This table gives distance to the site's neighbours, change in volume per atom and density of states near the Fermi level for 9 point defects in crystals that contain carbon, all values calculated with r2SCAN in VASP 6.6.1.

\begin{tabular}{lrrrrr}
\hline
crystal & crystal structure & defect & mean distance to neighbours (Å) & change in volume (\%) & DOS within 0.4 eV of the Fermi level (states/eV per atom) \\
\hline
HfTa2C3 & P2/m & 25\% Nb & 2.2725 & 0.2 & 0.3 \\
WSiC2 & P3m1 & 25\% In & 2.1905 & 3.7 & 0.3 \\
Ta3AlC2 & P6\_3/mmc & 16.7\% Zr & 2.2501 & 3.2 & 0.3 \\
Ti5Al2C3 & R-3m & 25\% Pb & 3.0615 & 2.5 & 0.3 \\
NbSiC2 & P3m1 & Sb-doped, cell of 36 atoms & 2.1604 & 2.2 & 0.3 \\
Hf2SnC & P6\_3/mmc & 25\% Zr & 2.3222 & 1.2 & 0.3 \\
Nb2GaC & P6\_3/mmc & Hf-doped, cell of 32 atoms & 2.2306 & 0.6 & 0.4 \\
Ti4NbC2N3 & R3m & 16.7\% O & 2.2325 & 0.5 & 0.4 \\
TaMoCN & P3m1 & 25\% B & 2.2788 & 1.3 & 0.4 \\
\hline
\end{tabular}

The change in volume per atom of these crystals shows no clear dependence on their distance to the site's neighbours. Of the crystals listed, Ti5Al2C3 with 25% Pb has the largest distance to the site's neighbours (3.0615 Å) and Sb-doped NbSiC2 the smallest distance to the site's neighbours (2.1604 Å).